**Summary of minimum direct gap, mean nearest-neighbour distance and effective electron mass for crystals that contain rhenium**

Below are 8 crystals that contain rhenium. Their minimum direct gap, mean nearest-neighbour distance and effective electron mass were calculated using PBEsol as implemented in the unnamed plane-wave code.

```
crystal	structure	minimum direct gap (eV)	mean nearest-neighbour distance (Å)	electron mass (mₑ)
La2ReO5	P4/n	0.80	2.0854	1.028
LiRePb2O6	Fm-3m	1.51	2.0778	0.690
Y2ReO5	P4/n	0.81	2.0307	0.873
KAuRe2O8	I-4	1.34	1.8798	0.691
NaAuRe2O8	I-4	1.24	1.8603	0.710
AgAuRe2O8	I-4	1.16	1.8583	0.777
LiAuRe2O8	I-4	1.19	1.8423	0.720
CuAuRe2O8	I-4	0.78	1.8252	0.951
```

The effective electron mass generally runs against the minimum direct gap: where one is larger, the other is usually smaller. The tendency does not hold for La2ReO5 against CuAuRe2O8: the minimum direct gap is larger for La2ReO5 (0.80 eV against 0.78 eV), whereas its effective electron mass is larger (1.028 mₑ against 0.951 mₑ). The effective electron mass ranges from 0.690 mₑ for LiRePb2O6 to 1.028 mₑ for La2ReO5. The series LiAuRe2O8 0.720 mₑ, NaAuRe2O8 0.710 mₑ, KAuRe2O8 0.691 mₑ changes one element down a group, and the effective electron mass decreases each time.